**Point defects in crystals that contain copper: computed distance to the site's neighbours, change in volume per atom and density of states near the Fermi level**

The table below lists distance to the site's neighbours, change in volume per atom and density of states near the Fermi level for 13 point defects in crystals that contain copper, all calculated with LDA in CP2K 2026.2.

| crystal | crystal structure | defect | mean distance to neighbours (Å) | change in volume (%) | DOS within 0.4 eV of the Fermi level (states/eV per atom) |
|---|---|---|---|---|---|
| Mg6CuSn | Amm2 | 16.7% In | 3.1073 | 0.86 | 0.344 |
| Zr2CuSb3 | P-4m2 | Ge-doped, cell of 24 atoms | 2.7579 | −1.28 | 0.559 |
| CuAg | P4/nmm | 25% Cd | 2.7388 | 7.32 | 0.270 |
| NiCuSb2 | P-3m1 | 11.1% Al | 2.6799 | 1.85 | 0.396 |
| Al2Cu | I4/mcm | 25% Mg | 2.6761 | 7.72 | 0.304 |
| MgCuPI | Pmm2 | 25% Te | 2.6648 | 4.23 | 0.357 |
| TiAl2NiCu4 | Pmmm | 25% Ge, +1% biaxial strain in the (010) plane | 2.6469 | 0.55 | 0.561 |
| Zr3Cu4Si2 | P-62m | 25% As | 2.4742 | 0.47 | 0.394 |
| LaCu2Ge2 | I4/mmm | 25% Si | 2.3704 | −1.35 | 0.257 |
| Co2CuS4 | spinel | 12.5% Si | 2.2630 | 1.10 | 0.443 |
| MgCu2O3 | Pmmn | 8.33% N | 2.0442 | −0.90 | 0.336 |
| MgZrCu2C2 | P4/mmm | 25% N | 1.8734 | −1.50 | 0.385 |
| ZnCuO2 | P3m1 | 11.1% Ga | 1.8582 | 0.30 | 0.636 |

ZnCuO2 with 11.1% Ga comes out on top for density of states near the Fermi level with 0.636 states/eV per atom, while LaCu2Ge2 with 25% Si sits at the bottom with 0.257 states/eV per atom. We could not find any clear link between density of states near the Fermi level and distance to the site's neighbours in these results.